**Minimum direct gaps of crystals that contain germanium from calculation**

The minimum direct gaps in this table belong to 9 crystals that contain germanium and result from calculations with PW91 in SIESTA 5.4.2. You start from structures that were already relaxed with PBE. Note the difference in origin: the calculations give the other values, while the formula gives the mean atomic mass.

```
crystal	structure	mean atomic mass (u)	minimum direct gap (eV)
GeO2	P3_121	34.9	3.208
Ge3N4	P6_3/m	39.1	1.680
HfGeO4	Cmmm	52.5	1.276
Si5Ge	P2/m	35.5	0.698
Si3Ge	Pm	39.2	0.672
SiGe2	Pmn2_1	57.8	0.669
GeSnO4	Cmmm	42.6	0.377
GeSn3O8	Pmmm	46.4	0.284
SiGe3	P-3m1	61.5	0.167
```

The minimum direct gap and the mean atomic mass mostly move in opposite directions: where the minimum direct gap is larger, the mean atomic mass is usually lower. The tendency breaks for HfGeO4 and Si3Ge. With 1.276 eV against 0.672 eV, the minimum direct gap of HfGeO4 is larger, yet its mean atomic mass (52.5 u) is higher than that of Si3Ge (39.2 u). GeO2 has the largest minimum direct gap in the table, 3.208 eV, and SiGe3 has the smallest, 0.167 eV.